Here are 18 boron-doped crystals. For each one we give the change in volume per atom and distance to the site's neighbours, calculated with PET-MAD-S 1.6 in UPET 0.3.1.

```
crystal    crystal structure                                                            defect  change in volume (%)  mean distance to neighbours (Å)
Si4Ge5Sn               I-4m2                                         B-doped, cell of 30 atoms                -2.801                             2.14
Si7Ge                  P-4m2  B-doped, −3% biaxial strain in the (001) plane, cell of 32 atoms                -1.619                             2.07
Zr5Al2C3                R-3m                                         B-doped, cell of 30 atoms                 0.927                             2.37
Zr3HfCN3                P3m1                                         B-doped, cell of 32 atoms                 0.721                             2.33
TiMoN2                 P-3m1                                         B-doped, cell of 36 atoms                 1.094                             2.19
SiC7                   P-43m                                         B-doped, cell of 32 atoms                 0.902                             1.70
Nb4CoP                P4/mcc                                         B-doped, cell of 24 atoms                -1.660                             2.53
Ti2Mo2CN               I-4m2                                         B-doped, cell of 30 atoms                 1.283                             2.15
NbMoCN                  P3m1                                         B-doped, cell of 36 atoms                 0.448                             2.24
Nb2W3C2N3              P-6m2                                         B-doped, cell of 40 atoms                 0.449                             2.24
HfTaC2                  R-3m                                         B-doped, cell of 28 atoms                 0.720                             2.29
W4MoN5                 P-6m2                                         B-doped, cell of 40 atoms                 0.624                             2.21
TaMoCN                   R3m                                         B-doped, cell of 28 atoms                 0.315                             2.26
MoSi2                 P6_222                                         B-doped, cell of 27 atoms                -1.638                             2.54
TiMoC                   P3m1                                         B-doped, cell of 27 atoms                 0.637                             2.16
Si3Ge4Sn               P-43m                                         B-doped, cell of 32 atoms                -2.630                             2.15
HfNbCN                   R3m                                         B-doped, cell of 28 atoms                 0.540                             2.25
WMoC2                   Pmm2                                         B-doped, cell of 32 atoms                 0.397                             2.23
```

The largest change in volume per atom belongs to B-doped Ti2Mo2CN (1.283 %). The smallest change in volume per atom belongs to B-doped Si4Ge5Sn (-2.801 %). In this table, the distance to the site's neighbours and the change in volume per atom show no clear relation. The 3 crystals that contain germanium have a mean change in volume per atom of -2.350 %. For the others the mean is 0.384 %.